**Calculated ionisation energy and layer spacing of sheets that contain sulfur**

The table lists the ionisation energy and layer spacing of 8 sheets that contain sulfur, as calculated with r2SCAN+rVV10 in VASP.

```
crystal                  form  ionisation energy (eV)  layer spacing (Å)
GeS                  2 layers                     5.1              5.268
CoSbS3               2 layers                     5.2              6.150
WS2                  5 layers                     5.3              6.242
Ge2Sb2S5  parallel, S over Sb                     5.4             15.678
VSnS4                2 layers                     6.4              5.729
Ti3SnS8              2 layers                     6.4              5.822
Hf2TiS6              2 layers                     6.5              5.856
ZrSnS4               3 layers                     6.9              5.930
```

Of the listed crystals, ZrSnS4 has the highest ionisation energy, at 6.9 eV, and GeS the lowest, at 5.1 eV. No clear relation between the ionisation energy and the layer spacing is seen in this table. Among the listed crystals, 3 contain tin. Their mean ionisation energy is 6.6 eV, compared with 5.5 eV for the rest.